## A table of point defects in crystals that contain gallium with maximum shift of a host atom, defect formation energy and outward shift of the neighbours

This table lists 13 point defects in crystals that contain gallium. For each one it gives the maximum shift of a host atom, defect formation energy and outward shift of the neighbours. All values were calculated with PET-OMat-S in UPET.

<table>
<tr><th>crystal</th><th>crystal structure</th><th>defect</th><th>max. shift of a host atom (Å)</th><th>defect formation energy (eV)</th><th>mean outward shift of neighbours (Å)</th></tr>
<tr><td>LiGa</td><td>Fd-3m</td><td>Ga-on-Li antisite, cell of 32 atoms</td><td>0.0</td><td>2.02</td><td>0.012</td></tr>
<tr><td>Al4GaP5</td><td>Imm2</td><td>P-on-Al antisite (site 2 of 2), cell of 30 atoms</td><td>0.0</td><td>2.89</td><td>0.024</td></tr>
<tr><td>GaP</td><td>wurtzite</td><td>P-on-Ga antisite, cell of 36 atoms</td><td>0.1</td><td>3.37</td><td>-0.035</td></tr>
<tr><td>GaInAs2</td><td>R3m</td><td>Ga-on-As antisite (next to 1 Ga and 3 In), cell of 28 atoms</td><td>0.1</td><td>1.73</td><td>-0.008</td></tr>
<tr><td>Ga2CO</td><td>P3m1</td><td>Ga vacancy (next to 3 C and 1 O), cell of 35 atoms</td><td>0.1</td><td>4.80</td><td>0.124</td></tr>
<tr><td>AlGa2InO6</td><td>R3</td><td>Ga-on-In antisite, cell of 40 atoms</td><td>0.2</td><td>-0.60</td><td>-0.108</td></tr>
<tr><td>AlGaInN3</td><td>Cm</td><td>In-on-Ga antisite (site 1 of 2), cell of 36 atoms</td><td>0.2</td><td>1.16</td><td>0.149</td></tr>
<tr><td>AlGaSbAs</td><td>Pm</td><td>As-on-Sb antisite (site 3 of 4), cell of 32 atoms</td><td>0.2</td><td>-0.35</td><td>-0.117</td></tr>
<tr><td>Al3Ga2InN6</td><td>P3m1</td><td>In-on-Al antisite (site 2 of 3), cell of 36 atoms</td><td>0.2</td><td>3.08</td><td>0.210</td></tr>
<tr><td>GaFe6Bi</td><td>P-6m2</td><td>Fe vacancy (site 1 of 2), cell of 23 atoms</td><td>0.2</td><td>0.60</td><td>0.003</td></tr>
<tr><td>GaInP2</td><td>R3m</td><td>P-on-In antisite, cell of 28 atoms</td><td>0.3</td><td>1.65</td><td>-0.126</td></tr>
<tr><td>AlGa3As3P</td><td>Amm2</td><td>Al vacancy, cell of 31 atoms</td><td>0.3</td><td>3.38</td><td>-0.238</td></tr>
<tr><td>Ga2In2As3P</td><td>R3m</td><td>As vacancy (next to 4 Ga), cell of 31 atoms</td><td>0.6</td><td>2.79</td><td>-0.102</td></tr>
</table>

The defect formation energy runs from -0.60 eV for the Ga-on-In antisite in AlGa2InO6 up to 4.80 eV for the Ga vacancy in Ga2CO. What about the outward shift of the neighbours and the defect formation energy? In this table I don't see a clear link between them.

We treat neutral defects only. Atoms are exchanged with the pure elements when we compute the energies.